Here we look at 13 films that contain titanium. Their net spin moment per atom and density of states near the Fermi level were calculated in SIESTA with PBE, and the table below shows the results.

```
crystal	crystal structure	film	net moment per atom (μB)	DOS within 0.2 eV of the Fermi level (states/eV per atom)
ZrTi3VN5(110)	I4mm	4.3 Å	0.074	0.6
TiTaCoRu(110)	P4mm	6.5 Å	0.096	0.8
TiNbO4(100)	P-42_1m	4.8 Å	0.102	0.5
TiTa2VSi4(100)	–	7 Å, V at the surface	0.121	0.8
TiCoMo2Si2(110)	–	8 Å, Ti at the surface	0.126	0.8
Ti2AlHg(110)	–	8 Å, Hg at the surface	0.128	1.1
TiVO4(100)	Pmn2_1	5.8 Å	0.166	0.2
TiAu2(001)	I4/mmm	16.9 Å	0.197	0.9
Ti2W3(110)	–	11 Å, Ti at the surface	0.204	1.1
TiCoCu2(110)	Pmmm	6.5 Å	0.221	1.0
TiIn(11-20)	WC type	4.6 Å	0.414	0.8
TiCrN2(110)	P4/mmm	8.4 Å	0.699	0.3
TiCrSe2(10-10)	P-3m1	12.7 Å	0.989	0.5
```

A plot of the net spin moment per atom against the density of states near the Fermi level would show the points scattered without a clear trend.